## Computed ionisation energy, band gap and electron affinity of films that contain gallium

Calculations with PBEsol in GPAW gave the ionisation energy, band gap and electron affinity for 13 films that contain gallium, which are tabulated below. All calculations used structures previously relaxed with PBE.

| crystal | crystal structure | film | ionisation energy (eV) | band gap (eV) | electron affinity (eV) |
|---|---|---|---|---|---|
| Sc2Al5Ga3N10(11-20) | – | 8 Å, Sc at the surface | 4.387 | 2.277 | 2.11 |
| AlGaAsN(11-20) | R3m | 3.6 Å | 5.643 | 2.016 | 3.63 |
| GaAlN2(010) | Cm | 7.9 Å | 5.783 | 2.122 | 3.66 |
| Ga3Sb2As(11-20) | P3m1 | 4.3 Å | 4.878 | 1.157 | 3.72 |
| AlGaSbP(11-20) | R3m | 4.1 Å | 5.406 | 1.637 | 3.77 |
| GaIn2Sb2As(010) | Cm | 9.0 Å | 4.642 | 0.853 | 3.79 |
| AlGa3AsP3(010) | Cm | 7.9 Å | 5.344 | 1.252 | 4.09 |
| GaAs(10-10) | wurtzite | 14.0 Å | 4.926 | 0.702 | 4.22 |
| AlGaIn2P4(11-20) | P3m1 | 6.1 Å | 5.554 | 1.172 | 4.38 |
| GaInN2(100) | Pmn2_1 | 6.8 Å | 5.596 | 0.893 | 4.70 |
| Ga2InAs3(010) | Imm2 | 6.2 Å | 4.949 | 0.201 | 4.75 |
| AlGaInP3(11-20) | P3m1 | 6.0 Å | 5.467 | 0.630 | 4.84 |
| Al4GaP5(100) | I-4 | 4.4 Å | 5.605 | 0.725 | 4.88 |

The extremes of the band gap were 2.277 eV for Sc2Al5Ga3N10(11-20) and 0.201 eV for Ga2InAs3(010). A larger electron affinity was, as a rule, accompanied by a smaller band gap. The comparison of AlGaIn2P4(11-20) with GaIn2Sb2As(010) ran counter to this: an electron affinity of 4.38 eV against 3.79 eV came with a band gap of 1.172 eV against 0.853 eV, so the band gap of AlGaIn2P4(11-20) was larger. For GaAlN2(010) and Ga3Sb2As(11-20), the electron affinity was almost equal (3.66 eV against 3.72 eV), whereas the band gap differed clearly (2.122 eV against 1.157 eV).